Results for crystals of three elements: minimum direct gaps

The table lists the minimum direct gaps of 9 crystals of three elements, calculated with r2SCAN in GPAW. Before these calculations, the structures had been relaxed with PBEsol. The mean atomic mass is not a result of the calculations. It follows directly from the chemical formula.

```
crystal           mean atomic mass (u)  minimum direct gap (eV)
Ga3SbAs2 (Imm2)                     80                    0.590
Na6BiSb (P-6m2)                     59                    0.603
Ga4As3P (P-43m)                     67                    1.354
GaInP2 (I-42d)                      62                    1.693
K2PtCl4 (P4/mmm)                    59                    2.234
K2AgBr3 (P-3m1)                     71                    3.086
ZrSnO4 (C2)                         46                    3.308
K2MoO4 (spinel)                     34                    4.956
Li2WO4 (spinel)                     37                    5.107
```

There is a general trend in the table. When the mean atomic mass is higher, the minimum direct gap is in most cases smaller. Not every pair follows the tendency. K2AgBr3 has the higher mean atomic mass (71 u, compared with 59 u for Na6BiSb), yet its minimum direct gap is larger (3.086 eV, compared with 0.603 eV). With 5.107 eV, the minimum direct gap of Li2WO4 is the largest in the table. The minimum direct gap of Ga3SbAs2, 0.590 eV, is the smallest.